## Crystals of space group P-4m2 compared by density and mean nearest-neighbour distance

The table below lists the density and mean nearest-neighbour distance of 13 crystals of space group P-4m2, calculated with MACE-MPA-0 in MACE 0.3.16. The mean atomic mass needs no calculation, since the formula alone fixes it.

```
crystal      density (g/cm³)  mean nearest-neighbour distance (Å)  mean atomic mass (u)
Ba3Ca2Bi3               5.55                                 3.53                   140
Na2CdFeAs2              4.71                                 2.79                    61
La2MnRuSi2              6.35                                 2.67                    82
Hg2SeS                  7.31                                 2.64                   128
Cd2SeS                  4.94                                 2.62                    84
Al4Cu11Ag               7.38                                 2.59                    57
Zn2SeS                  4.58                                 2.40                    60
VCo2MoSi2               6.32                                 2.39                    53
Zr3Ti3In2C2             6.46                                 2.37                    67
LaNbO4                  6.42                                 2.21                    49
LaTaO4                  8.41                                 2.19                    64
NbAlO4                  4.98                                 1.91                    31
Nb2AsPO10               4.02                                 1.67                    32
```

The largest mean nearest-neighbour distance belongs to Ba3Ca2Bi3, and the smallest to Nb2AsPO10. In general, where the mean nearest-neighbour distance is larger, the mean atomic mass is higher too, with some exceptions. It does not hold for Na2CdFeAs2 and Cd2SeS. Here the crystal with the larger mean nearest-neighbour distance, Na2CdFeAs2 (2.79 Å against 2.62 Å), is also the one whose mean atomic mass is lower (61 u against 84 u). Al4Cu11Ag and Zr3Ti3In2C2 are a further exception. Al4Cu11Ag has the larger mean nearest-neighbour distance (2.59 Å against 2.37 Å), yet its mean atomic mass is lower (57 u against 67 u). In the series Zn2SeS 2.40 Å, Cd2SeS 2.62 Å, Hg2SeS 2.64 Å, only one element changes, moving down its group, and the mean nearest-neighbour distance goes up at every step.